The table below lists the volume per atom, minimum optical phonon frequency, band gap and maximum zone-centre phonon frequency without LO shift of 17 crystals of space group P3m1. All values were calculated with PBE in the unnamed plane-wave code.

```
crystal      volume per atom (Å³)  min. optical phonon at Γ (cm⁻¹)  band gap (eV)  max. phonon at Γ, no LO shift (cm⁻¹)
Cd4Hg2TeS5                 27.814                            15.59          0.000                                   274
CdS                        26.025                            20.60          1.055                                   281
SiGe2Pb                    27.284                            28.96          0.000                                   347
AlIn2As3                   27.459                            29.37          0.000                                   346
Ga3InSb2As2                28.378                            30.71          0.000                                   234
HgSn2Te2Se                 29.845                            37.99          0.000                                   119
Ge5C7                      11.662                            39.53          0.000                                  1134
Sr3SiSe                    35.378                            40.46          0.516                                   249
SiGe2Sn                    25.907                            41.23          0.000                                   361
Mg2Zn2SeS3                 22.489                            45.38          1.781                                   384
AlGa5P6                    20.873                            49.06          1.366                                   441
Ga2InP3                    22.693                            57.21          0.781                                   357
CoCuSbP                    16.017                            69.44          0.000                                   288
MgCo2O3                    11.791                            74.21          0.000                                   530
Sc2GaInN4                  14.217                            74.41          1.341                                   638
YAl2N3                     13.048                            81.46          2.107                                   758
Al3CuPt                    15.788                           107.20          0.000                                   361
```

The minimum optical phonon frequency and the volume per atom tend to move in opposite directions: where the minimum optical phonon frequency is higher, the volume per atom is mostly smaller. Here is one case that does not fit: the minimum optical phonon frequency is 40.46 cm⁻¹ for Sr3SiSe and 20.60 cm⁻¹ for CdS, while the volume per atom is 35.378 Å³ for Sr3SiSe and 26.025 Å³ for CdS, so Sr3SiSe has the larger volume per atom of the two.

We find the same kind of exception for Ga2InP3 and Ge5C7. With 57.21 cm⁻¹, Ga2InP3 has the higher minimum optical phonon frequency, while Ge5C7 has 39.53 cm⁻¹. The volume per atom of Ga2InP3, however, is larger: 22.693 Å³ against 11.662 Å³ for Ge5C7. Of all the crystals in the table, Al3CuPt has the highest minimum optical phonon frequency, 107.20 cm⁻¹, and Cd4Hg2TeS5 has the lowest, 15.59 cm⁻¹. Averaged over the 3 crystals that contain sulfur, the minimum optical phonon frequency is 27.19 cm⁻¹. Over all the others, it is 54.37 cm⁻¹.